We calculate the minimum direct gaps of 20 crystals that contain oxygen. We use B3LYP and run the calculations in Quantum ESPRESSO. The table below shows the results. The crystal structures come from an earlier relaxation with PBEsol. The column of mean atomic mass needs no calculation. The formula determines it.

```json
[
  {"crystal": "La2LuYO6", "structure": "P3m1", "mean atomic mass (u)": 63.8, "minimum direct gap (eV)": 6.19},
  {"crystal": "LaYO3", "structure": "P3m1", "mean atomic mass (u)": 55.2, "minimum direct gap (eV)": 6.37},
  {"crystal": "SrO", "structure": "rock salt", "mean atomic mass (u)": 51.8, "minimum direct gap (eV)": 5.31},
  {"crystal": "ScTaO4", "structure": "Cmmm", "mean atomic mass (u)": 48.3, "minimum direct gap (eV)": 4.13},
  {"crystal": "BaTiO3", "structure": "R3m", "mean atomic mass (u)": 46.6, "minimum direct gap (eV)": 4.51},
  {"crystal": "NbVAg2O6", "structure": "Fm-3m", "mean atomic mass (u)": 45.6, "minimum direct gap (eV)": 1.82},
  {"crystal": "LaAlO3", "structure": "P3m1", "mean atomic mass (u)": 42.8, "minimum direct gap (eV)": 4.75},
  {"crystal": "ZrO2", "structure": "fluorite", "mean atomic mass (u)": 41.1, "minimum direct gap (eV)": 5.77},
  {"crystal": "KNbO3", "structure": "P4mm", "mean atomic mass (u)": 36.0, "minimum direct gap (eV)": 4.12},
  {"crystal": "K2NbVO6", "structure": "Fm-3m", "mean atomic mass (u)": 31.8, "minimum direct gap (eV)": 2.09},
  {"crystal": "V2AgHO6", "structure": "R3", "mean atomic mass (u)": 30.7, "minimum direct gap (eV)": 2.44},
  {"crystal": "LiNbO3", "structure": "P4mm", "mean atomic mass (u)": 29.6, "minimum direct gap (eV)": 4.45},
  {"crystal": "Na2NbVO6", "structure": "Fm-3m", "mean atomic mass (u)": 28.6, "minimum direct gap (eV)": 2.12},
  {"crystal": "CaO", "structure": "rock salt", "mean atomic mass (u)": 28.0, "minimum direct gap (eV)": 6.07},
  {"crystal": "TiO2", "structure": "P3_121", "mean atomic mass (u)": 26.6, "minimum direct gap (eV)": 5.44},
  {"crystal": "TiO2", "structure": "I4_1/amd", "mean atomic mass (u)": 26.6, "minimum direct gap (eV)": 4.33},
  {"crystal": "KV2HO6", "structure": "R3", "mean atomic mass (u)": 23.8, "minimum direct gap (eV)": 3.96},
  {"crystal": "MgO", "structure": "rock salt", "mean atomic mass (u)": 20.2, "minimum direct gap (eV)": 6.92},
  {"crystal": "Si2N2O", "structure": "Cmc2_1", "mean atomic mass (u)": 20.0, "minimum direct gap (eV)": 6.92},
  {"crystal": "SiO2", "structure": "P3_121", "mean atomic mass (u)": 20.0, "minimum direct gap (eV)": 8.24}
]
```

The minimum direct gap neither rises nor falls in any clear way with the mean atomic mass here. Group the crystals. Those that contain vanadium (5 of them) average 2.49 eV in minimum direct gap. The remaining ones average 5.57 eV.